The table lists the minimum direct gaps of 6 crystals of three elements, calculated with mBJ+SOC in VASP. Before these calculations, all structures had been relaxed with r2SCAN. The column with the mean atomic mass follows from the formula alone.

| crystal | structure | mean atomic mass (u) | minimum direct gap (eV) |
|---|---|---|---|
| RbSnI3 | cubic perovskite | 117.0 | 0.3 |
| KSnI3 | cubic perovskite | 107.7 | 0.3 |
| K2Sn2Se5 | C2/c | 78.9 | 1.8 |
| Ge2Sb2S5 | Cm | 61.0 | 0.7 |
| CsSnI3 | cubic perovskite | 126.5 | 0.3 |
| BiVO4 | I4_1/amd | 54.0 | 2.8 |

Crystals with a higher mean atomic mass mostly have a smaller minimum direct gap. The tendency fails for K2Sn2Se5 and Ge2Sb2S5. Although K2Sn2Se5 has the higher mean atomic mass, 78.9 u against 61.0 u, its minimum direct gap of 1.8 eV is larger than the 0.7 eV of Ge2Sb2S5. Of the crystals in the table, 3 contain iodine. Their mean minimum direct gap is 0.3 eV, while the others average 1.8 eV.